## Table of band gap and formation energy for crystals of space group C2/m

For 9 crystals of space group C2/m, the band gap and formation energy were calculated with LDA using CP2K 2026.2. The values are given below.

```
crystal,band gap (eV),formation energy (eV/atom)
Zr5TiN6,0.0,-2.231
Sc2AlN3,0.2,-2.078
Mg5ZnSe6,0.8,-1.069
ScAl2In2N5,2.0,-0.997
Ca2Si2Te3S3,0.0,-0.854
ZrSnSe4,0.0,-0.789
MnBiSe2I,0.4,-0.453
Ga2Te2Se,0.0,-0.197
GeSnBi4Te8,0.3,-0.187
```

When formation energy is compared with band gap, no clear pattern is found for these crystals. The band gaps given here were calculated with LDA, which typically yields values below the measured ones.